This table records the calculated work function and density of states near the Fermi level for 15 films with (11-20) faces. All calculations were done with PBEsol in VASP 6.6.1. The crystal structures had been relaxed beforehand with PBE.

| crystal | crystal structure | film | work function (eV) | DOS within 0.2 eV of the Fermi level (states/eV per atom) |
|---|---|---|---|---|
| TaVC2(11-20) | – | 9 Å, V at the surface | 4.20 | 0.48 |
| CaSi2(11-20) | CdI2 type | 9.7 Å | 3.99 | 0.27 |
| PdPtSi4(11-20) | R-3m | 8.7 Å | 4.64 | 0.43 |
| Li2ZnSi3(11-20) | P3m1 | 8.1 Å | 4.11 | 0.28 |
| NaSn2As2(11-20) | R-3m | 8.1 Å | 4.48 | 0.59 |
| InTl(11-20) | R-3m | 10.4 Å | 3.67 | 0.64 |
| CaAlSi(11-20) | P-6m2 | 16.8 Å | 4.16 | 0.39 |
| Al2In2CoAu(11-20) | R-3m | 6.3 Å | 4.40 | 0.65 |
| Li2InPt3(11-20) | – | 8 Å, In at the surface | 4.36 | 0.49 |
| MoN(11-20) | WC type | 5.7 Å | 4.43 | 0.48 |
| CoNiSi3Ge(11-20) | R3m | 7.7 Å | 4.96 | 0.44 |
| TaWMo(11-20) | P3m1 | 11.3 Å | 4.73 | 0.67 |
| Nb2C(11-20) | CdI2 type | 7.8 Å | 3.43 | 0.64 |
| HfMoN2(11-20) | P-6m2 | 3.6 Å | 3.26 | 0.66 |
| Hf5Nb3V2C10(11-20) | – | 8 Å, V at the surface | 3.91 | 0.30 |

Within this set, knowing the density of states near the Fermi level of a crystal said little about its work function. A nearly equal density of states near the Fermi level did not mean a similar work function: TaWMo(11-20) (0.67 states/eV per atom) and HfMoN2(11-20) (0.66 states/eV per atom) gave a work function of 4.73 eV and 3.26 eV, respectively.

Averaged over the 3 crystals that contain carbon, the work function was 3.85 eV. For the other crystals, the mean was 4.27 eV. In this set, the work function was largest for CoNiSi3Ge(11-20), with 4.96 eV, and smallest for HfMoN2(11-20), with 3.26 eV.